## Crystals of four elements compared by shear modulus, reflectance at 589 nm and bulk modulus

Each row gives one of 7 crystals of four elements. The columns hold the shear modulus, reflectance at 589 nm and bulk modulus, as calculated with r2SCAN in VASP 6.6.1.

| crystal | shear modulus (GPa) | reflectance at 589 nm (%) | bulk modulus (GPa) |
|---|---|---|---|
| TaNbIn2O8 (P2) | 72 | 14.79 | 186 |
| Ba2HfTiO6 (Fm-3m) | 112 | 16.15 | 178 |
| Ba2ZrTiO6 (P4/mmm) | 109 | 17.01 | 173 |
| YScC3N6 (Cm) | 51 | 17.12 | 117 |
| ZrTiPb2O6 (P4/mmm) | 95 | 22.06 | 183 |
| Ga2TeSeS (Cc) | 21 | 23.56 | 30 |
| AlGa2Ag3S6 (P31m) | 26 | 29.00 | 80 |

Of all entries, AlGa2Ag3S6 shows the highest reflectance at 589 nm (29.00 %). The lowest reflectance at 589 nm belongs to TaNbIn2O8 (14.79 %). A higher bulk modulus usually goes with a lower reflectance at 589 nm here. This is a tendency, not a strict rule.

ZrTiPb2O6 has a higher bulk modulus than Ba2ZrTiO6, at 183 GPa against 173 GPa. Yet its reflectance at 589 nm is higher, at 22.06 % against 17.01 %. Averaged over the 4 crystals that contain oxygen, the reflectance at 589 nm is 17.50 %. Averaged over all others, it is 23.23 %.